I run LDA calculations in CP2K for 7 crystals of space group Pa-3, and the table shows the resulting elastic constant C44, elastic constant C12 and mean nearest-neighbour distance.

| crystal | C44 (GPa) | C12 (GPa) | mean nearest-neighbour distance (Å) |
|---|---|---|---|
| SnO2 | 122 | 140.6 | 2.0653 |
| AlAs | 47 | 44.8 | 2.4022 |
| ZnSe2 | 42 | 59.6 | 2.4525 |
| CdSe2 | 24 | 50.7 | 2.5088 |
| HgSe2 | 17 | 59.3 | 2.5153 |
| NiTe2 | 39 | 66.5 | 2.5964 |
| AlSb | 37 | 34.1 | 2.6157 |

AlSb has the largest mean nearest-neighbour distance in the table, 2.6157 Å, and SnO2 the smallest, 2.0653 Å. On the whole, the mean nearest-neighbour distance falls as the elastic constant C44 rises: where the elastic constant C44 is higher, the mean nearest-neighbour distance tends to be smaller. Against this tendency, NiTe2 has a higher elastic constant C44 than CdSe2 (39 GPa against 24 GPa) and yet a larger mean nearest-neighbour distance (2.5964 Å against 2.5088 Å).